**Table of point defects in crystals that contain oxygen: maximum gap near the Fermi level and maximum atomic spin moment**

Calculated maximum gap near the Fermi level and maximum atomic spin moment are given for 16 point defects in crystals that contain oxygen. The calculations were done with r2SCAN+rVV10 in the unnamed code.

```
crystal    crystal structure                                      defect  max. gap near the Fermi level (eV)  max. spin moment of an atom (μB)
HgO                   P3_221                                    8.33% Co                                 0.4                             2.494
BaNiO2                  Cmcm                                    12.5% Al                                 0.4                             0.523
NiO                rock salt                                     3.7% Au                                 0.4                             1.702
WO3                   P6/mmm                                    11.1% Mn                                 0.7                             2.425
Bi2SeO2               I4/mmm                  Co-doped, cell of 25 atoms                                 0.7                             1.683
Ga2O3                   C2/m                                    8.33% Ni                                 0.9                             0.869
In2O3                   R-3c                  Fe-doped, cell of 40 atoms                                 1.3                             4.038
LiNbO3                   R3c                  Fe-doped, cell of 40 atoms                                 1.4                             3.523
InGaZnO4                 R3m                   W-doped, cell of 28 atoms                                 1.8                             1.636
BaZr2SnO6               Pmm2                  Bi-doped, cell of 40 atoms                                 2.1                             0.171
ZrO2                I4_1/amd                   N-doped, cell of 30 atoms                                 2.2                             0.642
RbCOF3                P2_1/c                   N-doped, cell of 24 atoms                                 3.7                             0.369
YAlO3                   Pnma                  Ge-doped, cell of 40 atoms                                 4.1                             0.308
LaYO3                    R32                  Sr-doped, cell of 30 atoms                                 4.3                             0.143
Al2O3                   R-3c                  Hg-doped, cell of 70 atoms                                 4.8                             0.207
ScAl3O6                   R3  Al vacancy (site 3 of 3), cell of 39 atoms                                 5.1                             0.518
```

Of all entries, the maximum atomic spin moment of Fe-doped In2O3 is largest (4.038 μB). That of Sr-doped LaYO3 is smallest (0.143 μB). Crystals with a larger maximum gap near the Fermi level mostly have a smaller maximum atomic spin moment. This is a tendency, not a strict rule. Against this tendency, the maximum atomic spin moment of Fe-doped LiNbO3 (3.523 μB) is larger than that of BaNiO2 with 12.5% Al (0.523 μB), although Fe-doped LiNbO3 has a larger maximum gap near the Fermi level (1.4 eV against 0.4 eV).